Films with (100) faces: electron affinity and band gap

Below are the electron affinity and band gap of 9 films with (100) faces. None of these numbers are measured. They come from vdW-DF-C09 calculations done in SIESTA 5.4.2. Before these calculations, the structures had been relaxed with a different method, PBEsol.

```
crystal,crystal structure,film,electron affinity (eV),band gap (eV)
RbLiSe(100),P4/nmm,6.8 Å,1.89,1.900
SrHfO3(100),I4/mcm,11.4 Å,1.91,4.009
SnPb3Te2Se2(100),C2/m,21.6 Å,3.60,0.282
CuAgS(100),Cmcm,5.9 Å,3.74,1.747
YNbO4(100),P2_1,10.2 Å,4.05,2.653
In2O3(100),Pbcn,8.0 Å,4.70,1.209
Ba2SnPbO6(100),–,"9 Å, O at the surface",5.42,0.333
SiGeO4(100),P-42_1m,6.5 Å,5.62,2.875
VSnO4(100),Cmmm,6.5 Å,6.16,0.389
```

In this table there is no clear relation between the band gap and the electron affinity.